### Change in volume per atom and distance to the site's neighbours calculated for point defects in crystals that contain indium

The table below lists the change in volume per atom and distance to the site's neighbours of 15 point defects in crystals that contain indium. All values were calculated with PBEsol in VASP 6.6.1.

```
crystal,crystal structure,defect,change in volume (%),mean distance to neighbours (Å)
AlInCdO4,R3m,"Sn-doped, cell of 28 atoms",4.0,2.040
Sc2GaInO6,R3,"Al-doped, cell of 40 atoms",-0.8,1.959
AlInAs2,P-3m1,"Zn-doped, cell of 36 atoms",-0.2,2.661
In3As2N,P3m1,25% S,-0.3,2.620
InCo3PbS2,R-3m,"Zn-doped, cell of 28 atoms",-1.2,2.679
InSb,zinc blende,"Ca-doped, cell of 32 atoms",1.3,3.006
AgInTe2,R-3m,"Zn-doped, cell of 28 atoms",-1.7,2.876
GaIn2Sb2As,P3m1,"Te-doped, cell of 24 atoms",1.2,2.851
InBiO3,R32,25% Zn,-2.8,2.192
GaIn3N4,P3m1,"Pb-doped, cell of 32 atoms",3.0,2.267
Al2In4Sb5P,P3m1,"Te-doped, cell of 36 atoms",0.8,2.854
LuIn3,Cu3Au type,"Sc-doped, cell of 32 atoms",-0.5,3.168
ScInN2,P4/mmm,"Pb-doped, cell of 32 atoms",2.5,2.433
InAs,zinc blende,25% Pb,5.7,2.780
NaInSe2,R-3m,"Si-doped, cell of 28 atoms",-1.8,2.572
```

No clear relation between distance to the site's neighbours and change in volume per atom can be seen in this table. The 3 crystals that contain oxygen have a mean distance to the site's neighbours of 2.064 Å. For the others, a mean of 2.731 Å is found. For Sc-doped LuIn3, the distance to the site's neighbours is largest in the table, at 3.168 Å. For Al-doped Sc2GaInO6, it is smallest, at 1.959 Å.